Below are calculated values of the static permittivity, bulk modulus and refractive index for 7 crystals of three elements. The method throughout was r2SCAN, run in the unnamed code.

```
crystal          static relative permittivity  bulk modulus (GPa)  long-wavelength refractive index
KClO3 (R3m)                              5.31               19.23                              1.54
ZnAl2Se4 (I-4)                           8.31               44.79                              2.37
MgGa2Se4 (I-4)                           8.70               38.00                              2.41
Al2AsP (R3m)                             9.86               82.84                              2.79
Al5InAs6 (Pmm2)                         10.88               72.65                              2.95
HfSiC2 (P3m1)                           15.14              174.41                              3.18
MgZnO2 (R-3m)                           15.70              178.75                              1.94
```

Bulk modulus runs from 19.23 GPa for KClO3 up to 178.75 GPa for MgZnO2. On the whole, crystals with a higher static permittivity also have a higher bulk modulus. The tendency is not without exceptions. MgGa2Se4 goes against this: its static permittivity is higher than that of ZnAl2Se4 (8.70 against 8.31), yet its bulk modulus is lower (38.00 GPa against 44.79 GPa).